**Maximum atomic spin moment and substitution energy for aluminium-doped crystals that contain oxygen**

This table collects calculated maximum atomic spin moment and substitution energy for 10 aluminium-doped crystals that contain oxygen, obtained with r2SCAN as implemented in VASP.

<table>
<tr><th>crystal</th><th>crystal structure</th><th>defect</th><th>max. spin moment of an atom (μB)</th><th>substitution energy (eV)</th></tr>
<tr><td>Si3GeO8</td><td>C2</td><td>Al-doped, cell of 48 atoms</td><td>0.19</td><td>2.72</td></tr>
<tr><td>Si2GeSnO8</td><td>P1</td><td>Al-doped, cell of 24 atoms</td><td>0.34</td><td>2.72</td></tr>
<tr><td>SiO2</td><td>C2/c</td><td>Al-doped, cell of 24 atoms</td><td>0.19</td><td>2.55</td></tr>
<tr><td>WSnO4</td><td>P2_13</td><td>Al-doped, cell of 24 atoms</td><td>0.23</td><td>-0.85</td></tr>
<tr><td>ZnCdSiGeO6</td><td>R3</td><td>Al-doped, cell of 40 atoms</td><td>0.09</td><td>-1.33</td></tr>
<tr><td>ZrHfGe2O8</td><td>I-4</td><td>Al-doped, cell of 24 atoms</td><td>0.12</td><td>-1.34</td></tr>
<tr><td>WSnO5</td><td>C2</td><td>Al-doped, cell of 28 atoms</td><td>0.71</td><td>-1.72</td></tr>
<tr><td>BaGeB2O6</td><td>R-3</td><td>Al-doped, cell of 70 atoms</td><td>0.09</td><td>-1.87</td></tr>
<tr><td>SiGe3O8</td><td>R-3</td><td>Al-doped, cell of 24 atoms</td><td>0.10</td><td>-2.39</td></tr>
<tr><td>Cr2CdO4</td><td>spinel</td><td>Al-doped, cell of 28 atoms</td><td>3.03</td><td>-2.42</td></tr>
</table>

No clear connection between maximum atomic spin moment and substitution energy appears in these data. A mean maximum atomic spin moment of 0.15 μB holds for the 6 crystals that contain germanium, against 1.04 μB for all others. The defects are neutral, and their energies are for atoms exchanged with the pure elements.